Calculations with PBEsol in Quantum ESPRESSO supplied the maximum shift of a host atom, outward shift of the neighbours and defect formation energy for the 14 barium vacancies in crystals that contain oxygen listed here.

\begin{tabular}{lrrrrr}
\hline
crystal & crystal structure & defect & max. shift of a host atom (Å) & mean outward shift of neighbours (Å) & defect formation energy (eV) \\
\hline
Ba2CuBrO2 & R-3m & Ba vacancy, cell of 23 atoms & 0.4 & 0.4 & 6.46 \\
BaSnO3 & cubic perovskite & Ba vacancy, cell of 39 atoms & 0.1 & 0.1 & 9.03 \\
BaZrO3 & cubic perovskite & Ba vacancy, cell of 34 atoms & 0.1 & 0.1 & 8.66 \\
BaAlBO3F2 & P-62c & Ba vacancy, cell of 47 atoms & 0.1 & 0.1 & 11.66 \\
Ba2ZrHfO6 & P4/mmm & Ba vacancy, cell of 29 atoms & 0.1 & 0.1 & 8.82 \\
Ba2ZrTaO6 & P4/mmm & Ba vacancy, cell of 29 atoms & 0.1 & 0.1 & 2.15 \\
BaSrZrNbO6 & F-43m & Ba vacancy, cell of 39 atoms & 0.1 & 0.1 & 2.59 \\
Ba2HfTiO6 & Amm2 & Ba vacancy, cell of 29 atoms & 0.1 & 0.1 & 8.99 \\
BaCaGe2O6 & P4/mmm & Ba vacancy, cell of 39 atoms & 0.1 & 0.1 & 8.16 \\
BaTiO3 & Pmm2 & Ba vacancy, +1.5\% biaxial strain in the (100) plane, cell of 29 atoms & 0.1 & 0.0 & 9.14 \\
Ba3CaRu2O9 & P-3m1 & Ba vacancy (site 1 of 2), cell of 29 atoms & 0.2 & 0.0 & 6.60 \\
Ba2SrTi3O9 & P4mm & Ba vacancy (site 2 of 2), cell of 29 atoms & 0.1 & 0.0 & 8.85 \\
BaMoO3 & cubic perovskite & Ba vacancy, cell of 34 atoms & 0.0 & 0.0 & 3.45 \\
BaMnO3 & P6\_3/mmc & Ba vacancy (site 1 of 2), cell of 39 atoms & 0.1 & 0.0 & 7.74 \\
\hline
\end{tabular}

The spread in defect formation energy is bounded by the Ba vacancy in Ba2ZrTaO6, at 2.15 eV, and the Ba vacancy in BaAlBO3F2, at 11.66 eV. Within this set, defect formation energy and maximum shift of a host atom vary without an evident link. All defects are taken to be neutral. Their energies are given for atoms exchanged with the pure elements.